The table below lists the minimum direct gap and formation energy of 15 crystals that contain hafnium. All values were calculated with PBEsol using VASP.

| crystal | minimum direct gap (eV) | formation energy (eV/atom) |
|---|---|---|
| NaSrHfNbO6 (F-43m) | 2.49 | -3.04 |
| HfTi3O8 (C222) | 2.27 | -3.27 |
| Ba3HfTi2O9 (P-3m1) | 2.30 | -3.31 |
| CaHfCo2O6 (R32) | 0.34 | -2.14 |
| HfTi2Pb3O9 (Pm) | 2.18 | -2.49 |
| ZrHfSiSnO8 (Pmmm) | 1.63 | -2.77 |
| HfTiGe2O8 (I-4) | 2.67 | -2.55 |
| BaHfGe2O7 (Imma) | 2.15 | -2.38 |
| Hf2NiPtSn2 (R3m) | 1.11 | -0.84 |
| Sc2Hf2O7 (Fd-3m) | 2.14 | -3.45 |
| BaHfS3 (P3m1) | 1.63 | -1.61 |
| ZrHf3O8 (Amm2) | 4.45 | -3.62 |
| HfSn3O8 (R-3m) | 1.94 | -2.07 |
| HfSi2GeO8 (I-4) | 2.44 | -2.60 |
| HfCu2HgS4 (I-42m) | 0.78 | -0.64 |

The minimum direct gap ranges from 0.34 eV for CaHfCo2O6 to 4.45 eV for ZrHf3O8. Crystals with a larger minimum direct gap tend to have a lower formation energy. The tendency is not without exceptions. Compare HfTiGe2O8 with Sc2Hf2O7: the minimum direct gap of HfTiGe2O8, 2.67 eV, is larger than the 2.14 eV of Sc2Hf2O7, and yet the formation energy of HfTiGe2O8, -2.55 eV/atom, is higher than that of Sc2Hf2O7, -3.45 eV/atom.